Crystals of four elements, calculated band gap and effective electron mass

Calculated with PBEsol in CP2K 2026.2: band gap and effective electron mass for 6 crystals of four elements. The input structures are PBE+D3(BJ) relaxed structures. Mean atomic mass is taken from the formula alone.

| crystal | band gap (eV) | mean atomic mass (u) | electron mass (mₑ) |
|---|---|---|---|
| Y4TeSeO4 (C2/m) | 1.3 | 62.62 | 2.491 |
| Zr2Hf2SnS10 (P-3m1) | 0.7 | 65.25 | 0.529 |
| LuScBr2O2 (P4mm) | 3.4 | 68.62 | 2.126 |
| LaNbBr2N2 (Pmm2) | 0.6 | 69.94 | 0.613 |
| WMoSe2S2 (P-6m2) | 0.6 | 83.64 | 0.588 |
| HfSnSe2S2 (P3m1) | 0.6 | 86.54 | 0.458 |

Mean atomic mass tends to be lower where effective electron mass is larger. LaNbBr2N2 and Zr2Hf2SnS10 go against this: LaNbBr2N2 has the larger effective electron mass (0.613 mₑ against 0.529 mₑ) but the higher mean atomic mass (69.94 u against 65.25 u). Crystals that contain sulfur (3 of them) average 0.525 mₑ in effective electron mass. The others average 1.743 mₑ.

Band gaps calculated with PBEsol usually come out smaller than measured.